### Calculated mean nearest-neighbour distance and formation energy of crystals that contain hafnium

For 15 crystals that contain hafnium, the table gives the mean nearest-neighbour distance and formation energy, all calculated in CP2K at the PBE level.

| crystal | mean nearest-neighbour distance (Å) | formation energy (eV/atom) |
|---|---|---|
| HfO2 (P6_222) | 1.9390 | −3.34 |
| HfTiO4 (I-4m2) | 1.9935 | −3.31 |
| HfTiO4 (I4_1md) | 1.9801 | −3.29 |
| Zr2HfNbO8 (Pmm2) | 2.0627 | −3.16 |
| HfNbO4 (C2/m) | 1.9723 | −2.97 |
| CaHf2PbO6 (P4/mmm) | 2.2203 | −2.95 |
| HfWO5 (Pm) | 1.8895 | −2.71 |
| HfSiGeSnO8 (P-1) | 1.8857 | −2.16 |
| ZrHfN2 (Cm) | 2.2518 | −1.85 |
| Zr2HfNbS8 (Pmm2) | 2.5350 | −1.18 |
| Hf2Si (I4/mcm) | 2.7341 | −0.81 |
| ZrHfW2Si2 (P-62m) | 2.6300 | −0.52 |
| HfCoPt2Si4 (Pm) | 2.3880 | −0.47 |
| Hf3Si4Ge7 (Cm) | 2.5234 | 0.02 |
| Hf3Ge4Sn (P-43m) | 2.6639 | 0.34 |

Hf3Ge4Sn comes out on top for formation energy with 0.34 eV/atom, while HfO2 sits at the bottom with −3.34 eV/atom. There is a general tendency here: the mean nearest-neighbour distance is mostly larger where the formation energy is higher. Compare HfSiGeSnO8 with HfTiO4 (I-4m2). Although the formation energy of HfSiGeSnO8 is higher (−2.16 eV/atom against −3.31 eV/atom), its mean nearest-neighbour distance is smaller, at 1.8857 Å against 1.9935 Å.